Formation energy and lattice parameter a in a set of crystals with the Heusler structure

The formation energy and lattice parameter a shown here for 11 crystals with the Heusler structure were obtained by calculation, with r2SCAN as the method and GPAW as the program.

| crystal | formation energy (eV/atom) | a (Å) |
|---|---|---|
| Li2LaGa | −0.31 | 6.893 |
| MgInAg2 | −0.17 | 6.693 |
| MgCdAg2 | −0.15 | 6.640 |
| LiIn2Rh | −0.51 | 6.473 |
| ScNi2Sn | −0.54 | 6.212 |
| LiGa2Rh | −0.59 | 6.017 |
| LiAl2Rh | −0.74 | 6.010 |
| TiFe2Sn | −0.07 | 6.002 |
| TiNi2Au | −0.28 | 5.983 |
| LiNi2Sn | −0.21 | 5.948 |
| Ni2AuSi | −0.04 | 5.872 |

Of all the crystals listed, Ni2AuSi has the highest formation energy (−0.04 eV/atom) and LiAl2Rh the lowest (−0.74 eV/atom). We see no systematic link between the lattice parameter a and the formation energy among these crystals.